Each row of the table below is one of 9 films with (0001) faces that contain nickel. The columns give the work function, maximum atomic spin moment and density of states near the Fermi level, which we calculated with r2SCAN in VASP. All structures had been relaxed with PBEsol before we ran the calculations described here.

| crystal | crystal structure | film | work function (eV) | max. spin moment of an atom (μB) | DOS within 0.2 eV of the Fermi level (states/eV per atom) |
|---|---|---|---|---|---|
| Fe3Ni2(0001) | R-3m | 4.0 Å | 4.513 | 2.926 | 0.918 |
| Ni3Cu2(0001) | – | 10 Å, Cu at the surface | 4.982 | 0.721 | 0.926 |
| Ni3Au2(0001) | – | 10 Å, Au at the surface | 4.894 | 0.750 | 0.927 |
| CoNiPt(0001) | – | 12 Å, Pt at the surface | 4.971 | 1.966 | 0.977 |
| Co2Ni(0001) | CdI2 type | 12.0 Å | 5.196 | 1.954 | 1.058 |
| Ni2Au(0001) | – | 12 Å, Au at the surface | 4.971 | 0.712 | 1.154 |
| Co2Ni3(0001) | – | 10 Å, Co at the surface | 5.195 | 1.957 | 1.234 |
| CoNi2(0001) | – | 12 Å, Co at the surface | 5.194 | 1.973 | 1.255 |
| Ni(0001) | – | 12 Å, Ni at the surface | 4.918 | 0.812 | 1.445 |

Looking down the maximum atomic spin moment column, we found the largest value for Fe3Ni2(0001) (2.926 μB) and the smallest for Ni2Au(0001) (0.712 μB). Sorting the crystals by density of states near the Fermi level did not put the maximum atomic spin moment in any clear order. Among the crystals, 4 contain cobalt. Their mean maximum atomic spin moment was 1.962 μB, while the others had a mean maximum atomic spin moment of 1.184 μB.